Each row gives one of 11 crystals of space group I-4m2 that contain phosphorus. The columns hold the density, shear modulus, Debye temperature and longitudinal speed of sound, as calculated with PET-MAD-S 1.6 in UPET.

| crystal | density (g/cm³) | shear modulus (GPa) | elastic Debye temperature (K) | longitudinal speed of sound (km/s) |
|---|---|---|---|---|
| AlIn2As2P | 4.733 | 31 | 289 | 4.717 |
| Al8Sb4As3P | 3.860 | 34 | 331 | 5.189 |
| Al8Sb4AsP3 | 3.605 | 35 | 351 | 5.470 |
| Ga2CuPS2 | 4.292 | 38 | 368 | 5.445 |
| Al2GaAs2P | 3.816 | 42 | 391 | 5.736 |
| Al5As2P3 | 2.923 | 44 | 463 | 6.746 |
| Al2GaAsP2 | 3.402 | 45 | 436 | 6.299 |
| AlGa4P5 | 3.771 | 49 | 435 | 6.166 |
| Al2BAs2P | 3.577 | 58 | 497 | 6.742 |
| GaB2P3 | 3.594 | 105 | 732 | 8.740 |
| B3PN2 | 3.331 | 210 | 1325 | 12.642 |

A higher density usually goes with a lower longitudinal speed of sound here. This is a tendency, not a strict rule. GaB2P3 and Al2GaAsP2 do not fit the tendency. The density is 3.594 g/cm³ for GaB2P3 and 3.402 g/cm³ for Al2GaAsP2. The longitudinal speed of sound is 8.740 km/s for GaB2P3 and 6.299 km/s for Al2GaAsP2, so the longitudinal speed of sound of GaB2P3 is higher. A similar density does not mean a similar longitudinal speed of sound. Al8Sb4AsP3 has 3.605 g/cm³ and 5.470 km/s, while GaB2P3 has 3.594 g/cm³ and 8.740 km/s.